### Debye temperature and reflectance at 589 nm of crystals that contain silicon: calculated values

For 13 crystals that contain silicon, the Debye temperature and reflectance at 589 nm were calculated with PBEsol using VASP 6.6.1, and the values are given below.

| crystal | structure | elastic Debye temperature (K) | reflectance at 589 nm (%) |
|---|---|---|---|
| SiC | zinc blende | 1146.7 | 22.70 |
| Mg2Si | antifluorite | 569.3 | 56.95 |
| CdCu2SiSe4 | I-42m | 255.4 | 31.78 |
| MoSi2 | P6_222 | 695.6 | 54.49 |
| Nb3Si | Pm-3n | 448.6 | 58.92 |
| FeSi2 | P4/mmm | 730.3 | 45.77 |
| Ca12Si3SnO4 | Im-3m | 497.3 | 40.62 |
| Ca6SiSnO2 | P4/mmm | 467.4 | 41.12 |
| CdCu2SiTe4 | I-42m | 217.6 | 35.18 |
| FeSi | P2_13 | 717.6 | 44.13 |
| Ca3SiO | Pm-3m | 539.1 | 40.24 |
| ZnCu2SiSe4 | I-42m | 286.9 | 30.55 |
| SiO2 | P3_221 | 540.6 | 5.39 |

The lowest reflectance at 589 nm was calculated for SiO2 and the highest for Nb3Si, with values of 5.39 % and 58.92 % respectively. The values show no evident connection between the Debye temperature and the reflectance at 589 nm. The Debye temperature of Ca3SiO, 539.1 K, is close to that of SiO2, 540.6 K. The reflectance at 589 nm, however, is 40.24 % for Ca3SiO and 5.39 % for SiO2.